Computed values of band gap and effective electron mass for crystals of space group I-42m

The following table holds calculated band gap and effective electron mass for 12 crystals of space group I-42m. The calculations used LDA and were run in GPAW. Before these calculations, the structures were relaxed with PBEsol. Only the mean atomic mass comes from the formula. It is not an outcome of the calculations.

```json
[
  {"crystal": "RbLaSn2O6", "band gap (eV)": 1.5, "electron mass (mₑ)": 0.3, "mean atomic mass (u)": 56},
  {"crystal": "NaTi2BiO6", "band gap (eV)": 2.1, "electron mass (mₑ)": 0.9, "mean atomic mass (u)": 42},
  {"crystal": "Rb2KVO8", "band gap (eV)": 1.0, "electron mass (mₑ)": 3.2, "mean atomic mass (u)": 32},
  {"crystal": "AlCd2CuTe4", "band gap (eV)": 0.7, "electron mass (mₑ)": 0.1, "mean atomic mass (u)": 103},
  {"crystal": "B4Sb2AsP", "band gap (eV)": 0.7, "electron mass (mₑ)": 0.3, "mean atomic mass (u)": 49},
  {"crystal": "Na3NbO8", "band gap (eV)": 2.7, "electron mass (mₑ)": 2.1, "mean atomic mass (u)": 24},
  {"crystal": "Hf3SnO8", "band gap (eV)": 3.6, "electron mass (mₑ)": 0.7, "mean atomic mass (u)": 65},
  {"crystal": "Be2GaCuS4", "band gap (eV)": 2.2, "electron mass (mₑ)": 0.7, "mean atomic mass (u)": 35},
  {"crystal": "ZrHf3O8", "band gap (eV)": 4.3, "electron mass (mₑ)": 0.8, "mean atomic mass (u)": 63},
  {"crystal": "Rb2KNbO8", "band gap (eV)": 2.8, "electron mass (mₑ)": 2.1, "mean atomic mass (u)": 36},
  {"crystal": "AlCd2AgTe4", "band gap (eV)": 0.7, "electron mass (mₑ)": 0.1, "mean atomic mass (u)": 109},
  {"crystal": "HfCu2HgS4", "band gap (eV)": 0.6, "electron mass (mₑ)": 0.5, "mean atomic mass (u)": 79}
]
```

A higher mean atomic mass is, for the most part, accompanied by a smaller effective electron mass. Hf3SnO8 and B4Sb2AsP depart from this pattern. The mean atomic mass is higher for Hf3SnO8 (65 u) than for B4Sb2AsP (49 u), yet the effective electron mass of Hf3SnO8, at 0.7 mₑ, is larger than the 0.3 mₑ found for B4Sb2AsP.